### Summary of density and mean nearest-neighbour distance for crystals of four elements

The density and mean nearest-neighbour distance of 12 crystals of four elements were calculated with UPET at the PET-OMat-S level and are collected in the table. Note on the columns: the mean atomic mass is taken from the formula, not calculated. These calculations say nothing about whether every crystal here can be made, and some are known only on paper.

```
crystal             mean atomic mass (u)  density (g/cm³)  mean nearest-neighbour distance (Å)
FeCo3Ni3Pd (P-4m2)                    64            9.280                                 2.49
Nb2Ge2BiSb (P4mm)                    110            9.092                                 2.80
VAuGeC (R3m)                          83            8.070                                 2.08
SiGePb2C4 (P-42m)                     70            7.974                                 2.04
Ba2LuNbO6 (Fm-3m)                     64            7.008                                 2.24
SrHfFe2O6 (R32)                       47            6.645                                 2.03
InGeBiTe4 (I-4m2)                    130            6.481                                 2.97
Ti2TaNbSi4 (Pmmm)                     60            6.477                                 2.58
Ba2ScNbO6 (Fm-3m)                     51            5.836                                 2.23
Li2NbBiO6 (Fm-3m)                     41            5.040                                 2.18
NaScZn4P4 (P2/m)                      45            4.150                                 2.47
Al4Ga3As5P2 (Cm)                      54            3.920                                 2.44
```

The density ranges from 3.920 g/cm³ for Al4Ga3As5P2 to 9.280 g/cm³ for FeCo3Ni3Pd. Crystals with a higher mean atomic mass tend to have a higher density as well. Compare InGeBiTe4 and FeCo3Ni3Pd: 130 u against 64 u for the mean atomic mass, but 6.481 g/cm³ against 9.280 g/cm³ for the density, so the density of InGeBiTe4 is lower despite its higher mean atomic mass. InGeBiTe4 has heavier atoms than FeCo3Ni3Pd, but at 33.2 Å³ per atom against 11.5 Å³ they are spread out enough to make it the less dense crystal.